Calculated band gap and maximum atomic spin moment for crystals that contain manganese

The table summarizes the band gap and maximum atomic spin moment computed for 11 crystals that contain manganese, using the HSE06 method as implemented in the unnamed code. All calculations were carried out on structures previously relaxed with PBE. The mean atomic mass column is determined by the formula of each crystal, not by the calculations.

```
crystal	band gap (eV)	max. spin moment of an atom (μB)	mean atomic mass (u)
MnSnBi2O6 (Cm)	0.0	4.046	69
VMnB2S6 (R-3)	0.0	4.296	32
MnCoO3 (R3c)	0.0	3.405	32
La2MnAlO6 (P4/mmm)	0.0	3.365	46
Mn4O5 (Cmcm)	0.0	4.199	33
TiMn2SnO6 (R3)	2.8	4.237	37
Mn2CoO3 (P-3m1)	2.9	4.226	36
Na6MnCl8 (Fm-3m)	5.2	4.527	32
Na4Li2MnCl8 (I4/mmm)	5.3	4.507	30
K2MgMnF6 (C2/m)	5.3	4.288	27
Na2Li4MnCl8 (I4/mmm)	5.6	4.500	27
```

In most cases, the band gap is larger where the maximum atomic spin moment is larger. This tendency is not followed by VMnB2S6 and Mn2CoO3. Although the maximum atomic spin moment of VMnB2S6 is larger (4.296 μB against 4.226 μB), its band gap of 0.0 eV is smaller than the 2.9 eV of Mn2CoO3. The maximum atomic spin moments range from 3.365 μB for La2MnAlO6 to 4.527 μB for Na6MnCl8.